Minimum direct gaps in a set of crystals that contain nitrogen

We calculated the minimum direct gaps of 15 crystals that contain nitrogen with PBE0@PBE, using GPAW. The results are summarized in the table. The crystal structures had been relaxed with PBEsol before these calculations. The mean atomic mass in the table follows from the chemical formula alone.

| crystal | structure | minimum direct gap (eV) | mean atomic mass (u) |
|---|---|---|---|
| Hf5GeN8 | R-3m | 2.62 | 76.94 |
| MgSiN2 | Pna2_1 | 6.64 | 20.10 |
| CdCN2 | R-3m | 4.38 | 38.11 |
| Ge3N4 | I-43d | 4.08 | 39.13 |
| SiGeSnN4 | Cm | 3.02 | 39.35 |
| Y3AlGa2N6 | Cm | 3.73 | 43.10 |
| Si2CN4 | Aea2 | 6.53 | 17.74 |
| AlGa5N6 | P3m1 | 4.14 | 38.30 |
| AlInB2N4 | P3m1 | 2.78 | 27.43 |
| AlGa4BN6 | P3m1 | 4.50 | 33.39 |
| GaN | rock salt | 4.59 | 41.87 |
| Al5In3N8 | P3m1 | 2.12 | 36.96 |
| Ga2AsN | Cm | 1.83 | 57.09 |
| CdGeN2 | R-3m | 2.57 | 53.26 |
| AlB3N4 | P-43m | 5.63 | 14.43 |

In most cases, a crystal whose minimum direct gap is larger has a lower mean atomic mass. The trend does not hold for GaN and AlInB2N4. Although GaN has a larger minimum direct gap (4.59 eV versus 2.78 eV), its mean atomic mass is higher, at 41.87 u compared with 27.43 u. Y3AlGa2N6 and Al5In3N8 also run against the tendency: Y3AlGa2N6 has the larger minimum direct gap (3.73 eV against 2.12 eV), yet its mean atomic mass is higher (43.10 u against 36.96 u).